Below are 11 crystals of two elements with their volume per atom, shear modulus, bulk modulus and Grüneisen parameter. All values come from PET-OMAD-S calculations run in UPET.

```
crystal     structure  volume per atom (Å³)  shear modulus (GPa)  bulk modulus (GPa)  Grüneisen parameter at 300 K
TaIr3      Cu3Au type                  14.6                205.4              323.07                          2.14
Sc3In      Cu3Au type                  22.1                 39.8               58.57                          2.08
NbIr3      Cu3Au type                  14.6                191.2              304.24                          2.04
AlN         rock salt                   8.3                221.6              252.75                          1.83
Nb7Au           Im-3m                  17.4                 51.0              164.00                          1.78
Mg2Ge    antifluorite                  21.4                 35.3               48.56                          1.68
Mg3As2           C2/m                  21.0                 24.6               54.07                          1.56
TiMo             Cmmm                  15.4                 41.5              169.50                          1.50
YAl         CsCl type                  22.6                 36.3               60.57                          1.45
ZrB         rock salt                  14.4                 81.2              135.82                          1.34
NiAs2            Pa-3                  15.6                 53.5              122.36                          1.31
```

Sorting by shear modulus roughly reverses the order by volume per atom: a higher shear modulus mostly goes with a smaller volume per atom. The tendency does not hold for Sc3In and Mg3As2. With a shear modulus of 39.8 GPa against 24.6 GPa, Sc3In still has a volume per atom of 22.1 Å³, which is larger than the 21.0 Å³ of Mg3As2. YAl has the largest volume per atom, at 22.6 Å³. AlN has the smallest, at 8.3 Å³.